Calculated surface energy and mean nearest-neighbour distance of films with (0001) faces

We report the surface energy and mean nearest-neighbour distance of 14 films with (0001) faces, calculated at the PBEsol level with VASP 6.6.1.

```
crystal         crystal structure    film  surface energy (J/m²)  mean nearest-neighbour distance (Å)
HgSn3(0001)              P6_3/mmc   5.5 Å                  0.374                                3.212
LiNbO3(0001)                  R-3  14.2 Å                  0.280                                1.922
TaSi2(0001)                P6_422   6.6 Å                  2.597                                2.587
Sr3GaN3(0001)              P6_3/m  13.4 Å                  0.565                                2.183
GeO2(0001)                 P3_221   7.6 Å                  0.863                                1.758
Ag(0001)                      hcp  21.1 Å                  0.990                                2.861
ReW3(0001)                   R-3m   4.5 Å                  3.800                                2.494
Cu(0001)                      hcp   4.1 Å                  1.574                                2.505
Y2O3(0001)                  P-3m1  17.3 Å                  0.864                                2.260
CaMg2Bi2(0001)              P-3m1  22.8 Å                  0.556                                2.958
Ce2O3(0001)                 P-3m1   5.9 Å                  0.809                                2.356
AlInTe3(0001)                 R-3  13.0 Å                  0.106                                2.816
WMo3(0001)                   R-3m   4.5 Å                  3.447                                2.461
Te(0001)                   P3_221  15.9 Å                  0.476                                2.848
```

Across the table, the surface energy spans from 0.106 J/m² in AlInTe3(0001) up to 3.800 J/m² in ReW3(0001). No clear relationship between the surface energy and the mean nearest-neighbour distance emerges from this table. Sr3GaN3(0001) and CaMg2Bi2(0001) have nearly the same surface energy (0.565 J/m² and 0.556 J/m²) but clearly different values of the mean nearest-neighbour distance (2.183 Å and 2.958 Å).